**Computed volume per atom and density for a set of crystals of space group Im-3m**

Table 1 gives calculated values of volume per atom and density for 9 crystals of space group Im-3m. The calculations used PBE and were run in VASP 6.6.1.

| crystal | volume per atom (Å³) | density (g/cm³) |
|---|---|---|
| CsRh4 | 20.53 | 8.81 |
| Zr4H | 19.82 | 6.13 |
| In3Cu | 25.33 | 6.69 |
| NbI7 | 32.15 | 6.33 |
| Ti4W | 20.98 | 5.94 |
| Ge3S | 19.34 | 5.37 |
| SnO3 | 10.85 | 6.38 |
| Si6Sn | 30.31 | 2.25 |
| PbF6 | 17.15 | 4.44 |

The volume per atom ranges from 10.85 Å³ for SnO3 to 32.15 Å³ for NbI7. The table shows no clear relation between the volume per atom and the density. The density follows directly from the mean atomic mass and the volume per atom. It is their quotient. A factor of 1.6605 converts u/Å³ into g/cm³.